The following table holds 10 oxygen vacancies together with their outward shift of the neighbours and gap between filled and empty levels, all calculated by me with PBEsol in VASP.

```
crystal       crystal structure                                                               defect  mean outward shift of neighbours (Å)  gap between filled and empty levels (eV)
Si3GeO8                     P-4                  O vacancy (next to 1 Ge and 1 Si), cell of 23 atoms                                -0.306                                      4.96
NaHO                     P2_1/m                                          O vacancy, cell of 23 atoms                                -0.769                                      3.44
CsRbSn2Pb2O7                 P3                            O vacancy (2-fold site), cell of 25 atoms                                -0.500                                      2.23
Zr2HfSiO8                   I-4                            O vacancy (4-fold site), cell of 23 atoms                                -0.215                                      2.15
MgZn2O3                    Pmm2                            O vacancy (site 2 of 4), cell of 23 atoms                                -0.141                                      1.45
MgZnO2                     P3m1                  O vacancy (next to 3 Mg and 1 Zn), cell of 31 atoms                                -0.078                                      1.24
MgGaInO4                    R3m                  O vacancy (next to 3 In and 1 Mg), cell of 27 atoms                                -0.011                                      1.06
ScZnInO4                    R3m                  O vacancy (next to 1 Sc and 3 Zn), cell of 27 atoms                                -0.064                                      1.00
CuRhO2                     R-3m  O vacancy, +3% biaxial strain in the (0001) plane, cell of 27 atoms                                -0.195                                      0.69
MgZn4O5                     R3m                            O vacancy (site 4 of 5), cell of 29 atoms                                -0.070                                      0.63
```

Among these crystals, the gap between filled and empty levels of the O vacancy in Si3GeO8 is largest, at 4.96 eV, while that of the O vacancy in MgZn4O5 is smallest, at 0.63 eV. In most cases, the crystal with the larger gap between filled and empty levels has the smaller outward shift of the neighbours.

The tendency does not hold for the O vacancy in MgZnO2 and the O vacancy in CuRhO2: although the gap between filled and empty levels of the O vacancy in MgZnO2 (1.24 eV) is larger than that of the O vacancy in CuRhO2 (0.69 eV), the outward shift of the neighbours of the O vacancy in MgZnO2 (-0.078 Å) is larger than that of the O vacancy in CuRhO2 (-0.195 Å). I average the gap between filled and empty levels separately: 1.08 eV for the 4 crystals that contain zinc, and 2.42 eV for the rest.